The numbers in this table are calculated, not measured: net spin moment per atom and mean nearest-neighbour distance for 6 crystals of two elements, from PBEsol runs in Quantum ESPRESSO. Mean atomic mass is worked out from the formula, not computed in the runs.

```
crystal,structure,net moment per atom (μB),mean atomic mass (u),mean nearest-neighbour distance (Å)
MnBi,NiAs type,1.72,132,2.824
MnO,rock salt,2.27,35,2.171
CoNi3,Cmmm,0.91,59,2.439
Co5Cu3,R-3m,1.05,61,2.472
FePt3,Cu3Au type,1.08,160,2.726
Co11Pd3,P3m1,1.41,69,2.441
```

The mean nearest-neighbour distance of MnBi is largest in the table at 2.824 Å, while that of MnO is smallest at 2.171 Å. Roughly speaking, mean atomic mass follows mean nearest-neighbour distance: a larger mean nearest-neighbour distance mostly goes with a higher mean atomic mass. MnBi and FePt3 don't fit this. The mean nearest-neighbour distance of MnBi is larger (2.824 Å vs. 2.726 Å), but its mean atomic mass of 132 u is lower than the 160 u of FePt3.